**Density of states near the Fermi level, distance to the site's neighbours and change in volume per atom of point defects in crystals that contain niobium**

Here are 11 point defects in crystals that contain niobium together with their density of states near the Fermi level, distance to the site's neighbours and change in volume per atom. These values are calculated, not measured: the method is PBEsol, and the program is VASP.

| crystal | crystal structure | defect | DOS within 0.4 eV of the Fermi level (states/eV per atom) | mean distance to neighbours (Å) | change in volume (%) |
|---|---|---|---|---|---|
| Nb2Co3Ru3 | P-4m2 | 16.7% Au | 1.00 | 2.680 | 1.363 |
| TaNb3C2N2 | Pm | 12.5% B | 0.52 | 2.260 | 0.681 |
| TaNbAsP | Imm2 | 20% Si | 0.30 | 2.575 | 0.635 |
| NbSi2 | P6_422 | 5.56% As | 0.33 | 2.870 | 0.510 |
| NbSiC2 | P6_3mc | 8.33% Ta | 0.40 | 2.074 | 0.019 |
| Nb2AsP | Imm2 | 11.1% Se | 0.27 | 2.596 | 0.014 |
| NbRu3 | P4/mmm | Cu-doped, −1.6% biaxial strain in the (001) plane, cell of 32 atoms | 1.01 | 2.704 | -0.266 |
| TaNbN | P3m1 | W-doped, cell of 27 atoms | 0.43 | 2.145 | -0.472 |
| Ta4NbC5 | C2/m | Ti-doped, cell of 30 atoms | 0.32 | 2.199 | -0.584 |
| TiNbC2 | R-3m | V-doped, cell of 28 atoms | 0.34 | 2.139 | -0.788 |
| NbP | WC type | 12.5% Cr, +1.5% biaxial strain in the (0001) plane | 0.37 | 2.445 | -1.885 |

Plotting change in volume per atom against density of states near the Fermi level for this table would show a scatter without a clear trend. Reading down the density of states near the Fermi level column, Cu-doped NbRu3 has the highest value at 1.01 states/eV per atom, and Nb2AsP with 11.1% Se has the lowest at 0.27 states/eV per atom. Look at Nb2Co3Ru3 with 16.7% Au next to Cu-doped NbRu3: a density of states near the Fermi level of 1.00 states/eV per atom against 1.01 states/eV per atom is hardly a difference, but a change in volume per atom of 1.363 % against -0.266 % clearly is. The mean density of states near the Fermi level is 0.31 states/eV per atom for the 3 crystals that contain phosphorus and 0.54 states/eV per atom for those that do not.